## Calculated density and mean nearest-neighbour distance of crystals of space group Pm

For 9 crystals of space group Pm, the density and mean nearest-neighbour distance were calculated with SevenNet at the SevenNet-l3i5 level and are given in the table. Unlike the other columns, the mean atomic mass is not calculated but taken from the formula.

```
crystal,density (g/cm³),mean atomic mass (u),mean nearest-neighbour distance (Å)
Pt4SiGe3,12.854,128,2.497
Mn2Cd4Te3Se3,5.194,98,2.674
Co5Pd3,9.925,77,2.502
AlGaIn2N4,5.867,48,1.998
ZrTi3Si4,4.580,43,2.519
HfTi3O8,3.455,38,1.877
Al2GaInN4,5.036,37,1.938
Sc3AlN4,3.544,27,2.036
MgZn2Al2Si3N8,3.931,25,1.820
```

Crystals with a higher mean atomic mass mostly also have a larger mean nearest-neighbour distance. The trend is broken by Pt4SiGe3 and ZrTi3Si4. With 128 u, Pt4SiGe3 has a higher mean atomic mass than ZrTi3Si4 with 43 u, but the mean nearest-neighbour distance of Pt4SiGe3 (2.497 Å) is smaller than that of ZrTi3Si4 (2.519 Å). The largest mean nearest-neighbour distance in the table is that of Mn2Cd4Te3Se3, 2.674 Å, and the smallest is that of MgZn2Al2Si3N8, 1.820 Å.